Computed values for crystals of space group Pmm2 that contain ruthenium: density of states near the Fermi level, lattice parameter a and density

Calculations with PBE, performed in Quantum ESPRESSO 7.5, provide the density of states near the Fermi level, lattice parameter a and density of 10 crystals of space group Pmm2 that contain ruthenium, which are shown in the table. The column for mean atomic mass comes from the chemical formula alone and not from the calculations.

| crystal | mean atomic mass (u) | DOS within 0.2 eV of the Fermi level (states/eV per atom) | a (Å) | density (g/cm³) |
|---|---|---|---|---|
| RuWCN | 77.73 | 0.680 | 2.83 | 12.63 |
| TaNbCoRu5 | 104.77 | 1.153 | 3.86 | 12.14 |
| TaNbPtRu5 | 121.79 | 0.962 | 3.90 | 13.59 |
| TiNi3Ru3W | 88.87 | 0.960 | 3.69 | 11.22 |
| Co2NiRu | 69.41 | 1.195 | 2.54 | 9.84 |
| TaNbRhRu5 | 110.26 | 1.098 | 3.89 | 12.42 |
| NiCuIrRu | 103.88 | 1.017 | 2.69 | 13.34 |
| TaNbIrRu5 | 121.43 | 1.082 | 3.90 | 13.62 |
| IrRu3 | 123.86 | 0.856 | 2.73 | 14.78 |
| RuPC | 48.02 | 0.453 | 2.89 | 6.77 |

The density and the mean atomic mass tend to rise together: most crystals with a higher density also have a higher mean atomic mass. A case that does not fit is that of RuWCN and TaNbCoRu5. The density is 12.63 g/cm³ for RuWCN and 12.14 g/cm³ for TaNbCoRu5, and the mean atomic mass is 77.73 u and 104.77 u, so the crystal with the higher density here has the lower mean atomic mass. Despite its heavier atoms, TaNbCoRu5 has the lower density. Each atom of TaNbCoRu5 takes up 14.3 Å³, while each atom of RuWCN takes up 10.2 Å³, and this difference accounts for the result.